Table: densities, crystals that contain copper

Calculated densities for 13 crystals that contain copper (MS2, GPAW). Unlike the other columns, the mean atomic mass follows from the formula alone.

```
crystal	density (g/cm³)	mean atomic mass (u)
CsCuCl3 (P6_3/mmc)	3.74	60.56
CsCuBr3 (P6_3/mmc)	4.68	87.23
MnCu2PbS4 (I-42m)	5.09	64.68
CsCuI3 (P6_3/mmc)	5.16	115.43
Cu3AgI4 (P-43m)	5.83	100.76
YCu (CsCl type)	6.16	76.23
Zr3Al3NiCu2 (P-62m)	6.19	60.04
Cu2TeSe (P-6m2)	7.69	83.42
CuSn2 (fluorite)	7.74	100.32
Cu2AgGe (Heusler)	9.19	76.90
Zn2Cu3Pd (P-3m1)	9.43	71.30
Ni2Cu3AgSn2 (R3m)	9.70	81.66
CuPd (CsCl type)	10.82	84.98
```

The highest density in the table is that of CuPd (10.82 g/cm³), the lowest that of CsCuCl3 (3.74 g/cm³). No clear trend links the mean atomic mass to the density here.

Although MnCu2PbS4 and CsCuI3 are close in density, at 5.09 g/cm³ and 5.16 g/cm³, their mean atomic masses of 64.68 u and 115.43 u are well apart. In the series CsCuCl3 3.74 g/cm³, CsCuBr3 4.68 g/cm³, CsCuI3 5.16 g/cm³, where a single element is exchanged down its group, each step increases the density.